Calculated mean nearest-neighbour distance and density of crystals that contain zirconium

This table gives calculated mean nearest-neighbour distance and density for 14 crystals that contain zirconium. The method is PBEsol, and the program is GPAW 26.7.0. The mean atomic mass in the table follows from the formula alone and needs no calculation.

| crystal | structure | mean nearest-neighbour distance (Å) | mean atomic mass (u) | density (g/cm³) |
|---|---|---|---|---|
| ZrSi2O6 | C2 | 1.668 | 27.0 | 2.9 |
| Zr2HfPb3S9 | Cmmm | 2.553 | 84.7 | 5.7 |
| ZrHf3N2 | Amm2 | 2.222 | 109.1 | 11.9 |
| LiZr | P4/nmm | 3.007 | 49.1 | 3.9 |
| Sr4ZrHf2TiO12 | P4/m | 2.134 | 51.9 | 6.5 |
| Mg2ZrSiO6 | Pmm2 | 1.849 | 26.4 | 3.7 |
| Zr3Al3PdRh2 | P-62m | 2.652 | 74.1 | 7.2 |
| ZrTa | P-3m1 | 2.949 | 136.1 | 11.4 |
| ZrCuSi2 | P4/nmm | 2.533 | 52.7 | 5.8 |
| Zr6C5N | P-31m | 2.310 | 51.8 | 6.9 |
| ZrSi3O8 | C222 | 1.813 | 25.3 | 4.2 |
| SrZrZn6Ge3 | P-6 | 2.597 | 71.7 | 6.8 |
| ZrHfCo4Ge4 | Cmmm | 2.410 | 79.6 | 9.3 |
| ZrHfTi2Si2Ge2 | Pm | 2.566 | 70.9 | 7.2 |

As a rule, though not without exceptions, a higher density goes with a higher mean atomic mass in this table. Compare Zr6C5N with Zr2HfPb3S9: a higher density for Zr6C5N (6.9 g/cm³ against 5.7 g/cm³) comes with a lower mean atomic mass (51.8 u against 84.7 u). Although Zr2HfPb3S9 has the heavier atoms, it is the less dense of the two. Its atoms take up more room, 24.54 Å³ against 12.52 Å³ for Zr6C5N, and that is the reason. Another exception: ZrSi3O8 has a higher density than ZrSi2O6 (4.2 g/cm³ against 2.9 g/cm³), yet its mean atomic mass is lower, 25.3 u compared with 27.0 u. ZrSi2O6 is less dense than ZrSi3O8 although its atoms are heavier. The reason is volume: each atom of ZrSi2O6 takes up 15.59 Å³, against 10.02 Å³ for ZrSi3O8. Density is mean atomic mass over volume per atom, so the extra room outweighs the extra mass. ZrHf3N2 has the highest density in the table, 11.9 g/cm³, and ZrSi2O6 has the lowest, at 2.9 g/cm³. For the density, the mean is 4.3 g/cm³ over the 4 crystals that contain oxygen and 7.6 g/cm³ over all others. These results say nothing about whether each crystal can be made, and some of the crystals exist only on paper.